**Computed values of net spin moment per atom and density of states near the Fermi level for crystals that contain oxygen**

The following values of net spin moment per atom and density of states near the Fermi level were computed for 12 crystals that contain oxygen. All calculations were performed with LDA in CP2K 2026.2. All structures used here had been relaxed beforehand, with PBE. These calculations say nothing about whether each crystal can be made. Some of the crystals considered exist only on paper.

```json
[
  {"crystal": "VCrO3", "structure": "R32", "net moment per atom (μB)": 0.00, "DOS within 0.2 eV of the Fermi level (states/eV per atom)": 1.5},
  {"crystal": "TiVO4", "structure": "I-4m2", "net moment per atom (μB)": 0.16, "DOS within 0.2 eV of the Fermi level (states/eV per atom)": 0.5},
  {"crystal": "MnCrO3", "structure": "R3", "net moment per atom (μB)": 0.18, "DOS within 0.2 eV of the Fermi level (states/eV per atom)": 0.4},
  {"crystal": "VO2", "structure": "P4_2/mnm", "net moment per atom (μB)": 0.33, "DOS within 0.2 eV of the Fermi level (states/eV per atom)": 0.5},
  {"crystal": "VBiO3", "structure": "P4mm", "net moment per atom (μB)": 0.36, "DOS within 0.2 eV of the Fermi level (states/eV per atom)": 0.5},
  {"crystal": "FeSnBi2O6", "structure": "Cm", "net moment per atom (μB)": 0.41, "DOS within 0.2 eV of the Fermi level (states/eV per atom)": 0.4},
  {"crystal": "MnCrO4", "structure": "Cmmm", "net moment per atom (μB)": 0.44, "DOS within 0.2 eV of the Fermi level (states/eV per atom)": 0.7},
  {"crystal": "MnSnBi2O6", "structure": "Cm", "net moment per atom (μB)": 0.46, "DOS within 0.2 eV of the Fermi level (states/eV per atom)": 0.1},
  {"crystal": "Y2MnFeO6", "structure": "Fm-3m", "net moment per atom (μB)": 0.70, "DOS within 0.2 eV of the Fermi level (states/eV per atom)": 0.2},
  {"crystal": "MnBiO3", "structure": "P4mm", "net moment per atom (μB)": 0.79, "DOS within 0.2 eV of the Fermi level (states/eV per atom)": 0.2},
  {"crystal": "Mn2SbAsO6", "structure": "R3m", "net moment per atom (μB)": 0.80, "DOS within 0.2 eV of the Fermi level (states/eV per atom)": 0.1},
  {"crystal": "MgFeO2", "structure": "R-3m", "net moment per atom (μB)": 1.00, "DOS within 0.2 eV of the Fermi level (states/eV per atom)": 0.4}
]
```

- The largest net spin moment per atom in the table is found for MgFeO2, at 1.00 μB, and the smallest net spin moment per atom for VCrO3, at 0.00 μB.
- If the crystals are compared pairwise, the one with the higher density of states near the Fermi level mostly has the smaller net spin moment per atom.
- If MnCrO4 is compared with MnCrO3, the tendency is seen to be reversed. The density of states near the Fermi level of MnCrO4 (0.7 states/eV per atom) is higher than that of MnCrO3 (0.4 states/eV per atom), whereas its net spin moment per atom (0.44 μB) is larger than that of MnCrO3 (0.18 μB).